# Minimum direct gap, electron affinity, surface energy and ionisation energy of films that contain calcium

The minimum direct gap, electron affinity, surface energy and ionisation energy listed here for 9 films that contain calcium are calculated values. We obtained them with PBE in VASP 6.6.1.

```
crystal            crystal structure    film  minimum direct gap (eV)  electron affinity (eV)  surface energy (J/m²)  ionisation energy (eV)
CaSeO3(110)                     Pnma   5.2 Å                      4.6                     1.8                  0.277                   6.355
Ca2Zn2SeS3(11-20)               P3m1   8.3 Å                      2.4                     2.8                  0.293                   5.160
CaZn2Sb2(11-20)                P-3m1   4.5 Å                      1.5                     3.3                  0.388                   4.629
Ca2ClF3(11-20)                   R3m   7.8 Å                      5.1                     1.5                  0.457                   6.640
SrCaH4(100)                   Pmn2_1   7.5 Å                      3.3                     1.2                  0.543                   4.340
CaMgGe(110)             half-Heusler  14.4 Å                      0.7                     3.0                  0.698                   3.653
Ca3Se2S(11-20)                 P-6m2  10.2 Å                      2.3                     2.5                  0.713                   4.618
Ca2HN(11-20)                   P-3m1   7.0 Å                      0.9                     1.6                  0.892                   2.375
Ca4ZnO5(110)                    I4/m   5.3 Å                      2.1                     1.4                  1.105                   3.190
```

The largest minimum direct gap here is that of Ca2ClF3(11-20), 5.1 eV, and the smallest is that of CaMgGe(110), 0.7 eV. As a rule, the minimum direct gap is larger where the ionisation energy is higher. This is a tendency, not a strict law. Compare CaZn2Sb2(11-20) with SrCaH4(100). Although CaZn2Sb2(11-20) has the higher ionisation energy (4.629 eV, against 4.340 eV), its minimum direct gap of 1.5 eV is smaller than the 3.3 eV of SrCaH4(100).